Density of states near the Fermi level and formation energy of crystals that contain nickel

The values in this table are calculated density of states near the Fermi level and formation energy for 7 crystals that contain nickel, obtained with PBEsol as implemented in Quantum ESPRESSO 7.5.

| crystal | DOS within 0.2 eV of the Fermi level (states/eV per atom) | formation energy (eV/atom) |
|---|---|---|
| Co2Ni3Ru3 (P-4m2) | 1.5 | 0.1443 |
| NiIr7 (C2/m) | 1.1 | 0.0239 |
| NiPt (WC type) | 1.7 | −0.0041 |
| MnFe2Ni5Pt2 (P4mm) | 1.2 | −0.0248 |
| NiSb2 (Pnnm) | 0.4 | −0.2216 |
| Ti3NiSi4 (Pm) | 0.5 | −0.6273 |
| Al4NiCuIr2 (Cmmm) | 0.3 | −0.6789 |

Of all entries, NiPt has the highest density of states near the Fermi level (1.7 states/eV per atom) and Al4NiCuIr2 the lowest (0.3 states/eV per atom). Crystals with a higher density of states near the Fermi level mostly have a higher formation energy as well. The tendency does not hold for NiPt and Co2Ni3Ru3. Although the density of states near the Fermi level of NiPt, 1.7 states/eV per atom, is higher than that of Co2Ni3Ru3, 1.5 states/eV per atom, its formation energy of −0.0041 eV/atom is lower than the 0.1443 eV/atom of Co2Ni3Ru3.